Band gaps for a set of crystals that contain lanthanum

This section collects band gaps for 12 crystals that contain lanthanum. The values are results of SCAN calculations carried out with VASP 6.6.1. The geometries were taken from an earlier relaxation with PBE. The mean atomic mass listed in the table is not a calculated result. It follows directly from the chemical formula.

| crystal | structure | mean atomic mass (u) | band gap (eV) |
|---|---|---|---|
| La3Ti2AlO9 | P-3m1 | 45.56 | 0.00 |
| LaTi2BiO6 | R32 | 53.96 | 0.00 |
| LaNbPb2O6 | C2/m | 74.22 | 2.20 |
| KLaTi2O6 | Amm2 | 36.97 | 2.52 |
| LaTaO4 | Cmc2_1 | 63.98 | 3.81 |
| La4Lu2ScAlO12 | Cm | 58.48 | 3.93 |
| LaLu2AlO6 | Amm2 | 61.18 | 4.01 |
| LaAlO3 | I4/mcm | 42.78 | 4.05 |
| La2LuScO6 | Pm | 59.37 | 4.14 |
| La2O3 | P-3m1 | 65.16 | 4.22 |
| LaNbO4 | I4_1/a | 49.30 | 4.54 |
| LaLuF6 | P2/m | 53.48 | 7.40 |

Comparing the band gap with the mean atomic mass across the table reveals no consistent pattern. The band gap is almost equal for LaLu2AlO6 (4.01 eV) and LaAlO3 (4.05 eV), whereas the mean atomic mass is 61.18 u for the former and 42.78 u for the latter.